This table contains 11 crystals of space group P-4m2 and their elastic constant C13 and elastic constant C12, each calculated with SevenNet-l3i5 in SevenNet.

\begin{tabular}{lrr}
\hline
crystal & C13 (GPa) & C12 (GPa) \\
\hline
CoNi3PdPt3 & 215 & 215.96 \\
MnFeNi3Pd3 & 130 & 195.91 \\
Fe3Ni3Pt2 & 152 & 169.09 \\
Sc2MnFeSi2 & 115 & 106.40 \\
Gd2O3 & 59 & 102.04 \\
La2O3 & 61 & 77.36 \\
Sc3AgAs2Se2 & 40 & 33.41 \\
Al3GaSb2P2 & 45 & 31.43 \\
Zn2TeSe & 44 & 27.71 \\
Ga2SbAs & 36 & 26.62 \\
Ga4BiSb3 & 17 & 9.21 \\
\hline
\end{tabular}

The elastic constant C12 ranges from 9.21 GPa for Ga4BiSb3 to 215.96 GPa for CoNi3PdPt3. In most cases, a higher elastic constant C12 goes with a higher elastic constant C13. The tendency does not hold for MnFeNi3Pd3 and Fe3Ni3Pt2. Although MnFeNi3Pd3 has the higher elastic constant C12, 195.91 GPa compared with 169.09 GPa, its elastic constant C13 of 130 GPa is lower than the 152 GPa of Fe3Ni3Pt2. Calculations of this kind say nothing about whether each of these crystals can be prepared. Several are hypothetical.